### Calculated values of longitudinal speed of sound, Grüneisen parameter and heat capacity at 300 K for crystals that contain lanthanum

We calculated the longitudinal speed of sound, Grüneisen parameter and heat capacity at 300 K of 13 crystals that contain lanthanum with PBEsol in VASP. The table reports the results.

```
crystal,structure,longitudinal speed of sound (km/s),Grüneisen parameter at 300 K,isobaric heat capacity at 300 K (J/(K·mol of atoms))
LaAgPb2,P4/nmm,3.02,2.17,25.93
LaY,P4/mmm,3.26,0.69,25.74
LaBi,rock salt,3.33,1.50,24.88
LaAgSb2,P4/nmm,3.85,1.77,25.10
CsLaS2,R-3m,3.97,1.33,24.27
La4Sb3As,Pm-3m,4.03,1.55,24.69
La3InN,Pm-3m,4.36,1.16,24.36
LaGa2,P6/mmm,4.73,1.47,24.81
La4SeS3,Pm-3m,4.87,1.67,24.25
LaYS2,P4/mmm,5.36,1.81,23.85
LaCu2Si2,Fmmm,5.83,1.68,23.37
LaYNb2O8,C2,6.19,1.58,19.54
LaB2C2,P4/mbm,7.87,1.08,14.63
```

As a rule, a higher longitudinal speed of sound goes with a lower heat capacity at 300 K, though the rule need not hold for every pair. Compare LaGa2 with CsLaS2. The longitudinal speed of sound is 4.73 km/s for LaGa2 and 3.97 km/s for CsLaS2. The heat capacity at 300 K, however, is 24.81 J/(K·mol of atoms) for LaGa2 and 24.27 J/(K·mol of atoms) for CsLaS2, so it is higher for LaGa2.